**Crystals that contain carbon: density of states near the Fermi level and Fermi velocity**

This table summarises the density of states near the Fermi level and Fermi velocity of 7 crystals that contain carbon. The values are not measured but were calculated with r2SCAN in VASP. The crystal structures had been relaxed beforehand with PBEsol.

```json
[
  {"crystal": "Nb2C", "structure": "CdI2 type", "DOS within 0.2 eV of the Fermi level (states/eV per atom)": 0.337, "mean Fermi velocity (×10⁵ m/s)": 3.083},
  {"crystal": "LaNiC2", "structure": "Amm2", "DOS within 0.2 eV of the Fermi level (states/eV per atom)": 0.474, "mean Fermi velocity (×10⁵ m/s)": 3.070},
  {"crystal": "TiTaC2", "structure": "Pmm2", "DOS within 0.2 eV of the Fermi level (states/eV per atom)": 0.711, "mean Fermi velocity (×10⁵ m/s)": 2.964},
  {"crystal": "ScTiC2", "structure": "R-3m", "DOS within 0.2 eV of the Fermi level (states/eV per atom)": 0.421, "mean Fermi velocity (×10⁵ m/s)": 5.995},
  {"crystal": "AlWAsC", "structure": "P3m1", "DOS within 0.2 eV of the Fermi level (states/eV per atom)": 0.509, "mean Fermi velocity (×10⁵ m/s)": 6.841},
  {"crystal": "TaC", "structure": "rock salt", "DOS within 0.2 eV of the Fermi level (states/eV per atom)": 0.298, "mean Fermi velocity (×10⁵ m/s)": 10.119},
  {"crystal": "HfTiCN", "structure": "R3m", "DOS within 0.2 eV of the Fermi level (states/eV per atom)": 0.285, "mean Fermi velocity (×10⁵ m/s)": 6.944}
]
```

At the extremes of the table are TiTaC2, whose density of states near the Fermi level of 0.711 states/eV per atom is the highest density of states near the Fermi level listed, and HfTiCN, whose density of states near the Fermi level of 0.285 states/eV per atom is the lowest density of states near the Fermi level. A higher Fermi velocity is, for the most part, accompanied by a lower density of states near the Fermi level. One departure concerns AlWAsC and Nb2C. With a Fermi velocity of 6.841 ×10⁵ m/s, AlWAsC exceeds Nb2C (3.083 ×10⁵ m/s), while its density of states near the Fermi level, at 0.509 states/eV per atom, is higher than that of Nb2C, at 0.337 states/eV per atom.